The table below lists the band gap on the k-point mesh, formation energy and maximum atomic spin moment of 10 crystals that contain cobalt, calculated with PBE+U in VASP 6.6.1. Zero stands for any gap under 0.1 eV. Mean atomic masses were not computed in this study but derived from the formulas.

```
crystal	structure	gap on the k-point mesh (eV)	mean atomic mass (u)	formation energy (eV/atom)	max. spin moment of an atom (μB)
K3CoF6	I4/mmm	2.20	29	-2.753	3.27
Mg3V8CoO16	C2	1.48	28	-2.603	2.68
Ti2Mn3CoO8	I2_12_12_1	1.56	32	-2.552	4.59
Ta2Mn2Co2O9	P-3c1	0.13	49	-2.371	4.61
GaCoAgF6	P321	1.64	39	-2.323	2.81
Li2CoO2F	P-3m1	2.45	21	-2.249	0.00
LiCoMo2O8	C2/c	1.38	32	-1.920	3.06
Mn8Cd3CoO16	C222	1.23	39	-1.859	3.88
Fe2CoMo3O12	Cmm2	1.38	36	-1.855	4.30
Gd3Mn6Co5B4	P6/mmm	0.00	63	-0.211	7.00
```

The largest maximum atomic spin moment in the table, 7.00 μB, is found for Gd3Mn6Co5B4. At the other end, Li2CoO2F has the smallest maximum atomic spin moment, 0.00 μB. Sorting the table by mean atomic mass shows the maximum atomic spin moment mostly increasing along with it.

The rule does not hold for every pair. Although GaCoAgF6 has the higher mean atomic mass (39 u, compared with 32 u for Ti2Mn3CoO8), its maximum atomic spin moment of 2.81 μB is smaller than the 4.59 μB of Ti2Mn3CoO8. For the other crystals the mean maximum atomic spin moment is 2.69 μB, whereas the 4 crystals that contain manganese average 5.02 μB.